## Table of density, Fermi velocity and mean nearest-neighbour distance for crystals of space group P6_3/mmc

The following table holds calculated density, Fermi velocity and mean nearest-neighbour distance for 8 crystals of space group P6_3/mmc. We run all calculations with PBE in GPAW 26.7.0.

```
crystal,density (g/cm³),mean Fermi velocity (×10⁵ m/s),mean nearest-neighbour distance (Å)
Ag,10.06,13.58,2.9167
SnP,4.74,6.29,2.7018
TlSe,6.88,5.39,2.9456
Re,20.74,5.23,2.7515
NbP,5.30,4.18,2.4506
WP,9.92,3.99,2.3642
TaGa,9.22,3.55,2.5832
OsSi,10.28,2.68,2.3651
```

At the top of the range for Fermi velocity stands Ag with 13.58 ×10⁵ m/s. At the bottom stands OsSi with 2.68 ×10⁵ m/s. Crystals with a higher Fermi velocity mostly have a larger mean nearest-neighbour distance as well. The tendency does not hold for Ag and TlSe. With 13.58 ×10⁵ m/s against 5.39 ×10⁵ m/s, Ag has the higher Fermi velocity, yet its mean nearest-neighbour distance (2.9167 Å) is smaller than that of TlSe (2.9456 Å).